The data set covers 6 crystals of space group P-6m2 that contain carbon. For each of them it gives the longitudinal speed of sound, density and Young's modulus, calculated with SevenNet-l3i5 using SevenNet.

| crystal | longitudinal speed of sound (km/s) | density (g/cm³) | Young's modulus (GPa) |
|---|---|---|---|
| NaLiB2C2 | 10.68 | 2.42 | 246.5 |
| Ca2Sc2As2C | 5.59 | 3.42 | 68.0 |
| NbAlWC | 5.32 | 9.23 | 178.4 |
| Sr2Sc2As2C | 4.70 | 4.06 | 56.1 |
| Ba2Sc2As2C | 4.10 | 4.65 | 48.4 |
| MgHfInC | 3.91 | 7.51 | 83.7 |

Sorting by longitudinal speed of sound brings out a trend: the density is mostly lower where the longitudinal speed of sound is higher, even if not in every case. Against this tendency, NbAlWC has a higher longitudinal speed of sound than Ba2Sc2As2C (5.32 km/s against 4.10 km/s) but a higher density (9.23 g/cm³ against 4.65 g/cm³). The density increases steadily down the group: Ca2Sc2As2C 3.42 g/cm³, Sr2Sc2As2C 4.06 g/cm³, Ba2Sc2As2C 4.65 g/cm³.